Crystals of space group P-31m: calculated lattice parameter c and band gap on the k-point mesh

Listed are 14 crystals of space group P-31m with their lattice parameter c and band gap on the k-point mesh, as calculated by PBE+U in VASP. A gap below 0.1 eV counts as zero. Calculations of this kind do not show whether all of these crystals can be made, and some of them exist only on paper.

| crystal | c (Å) | gap on the k-point mesh (eV) |
|---|---|---|
| Na3LiMn2O6 | 5.52 | 1.82 |
| Mn2Cu5O6 | 5.72 | 0.00 |
| Mn2Au5O6 | 6.19 | 0.00 |
| Mn2Ag5O6 | 6.24 | 0.00 |
| Cr2Ag5O6 | 6.25 | 0.00 |
| Rb2Ni2Si2O7 | 6.69 | 4.27 |
| Rb2Co2Si2O7 | 6.73 | 0.13 |
| K2Fe2Si2O7 | 6.73 | 0.23 |
| Rb2Fe2Si2O7 | 6.80 | 0.21 |
| Na2Mn2Ge2O7 | 6.84 | 1.42 |
| Rb2Mn2Ge2O7 | 7.06 | 2.04 |
| K2Mn4O7 | 7.09 | 0.00 |
| Rb2V2In2O7 | 7.36 | 0.94 |
| Cs2Mn2In2O7 | 7.42 | 0.00 |

Although the lattice parameter c is almost equal for Rb2Mn2Ge2O7 and K2Mn4O7 (7.06 Å against 7.09 Å), the band gap on the k-point mesh differs clearly, at 2.04 eV and 0.00 eV. The lattice parameter c and the band gap on the k-point mesh do not appear to be related in any clear way here. Among the 5 crystals that contain rubidium, the band gap on the k-point mesh averages 1.52 eV, against 0.39 eV among the others.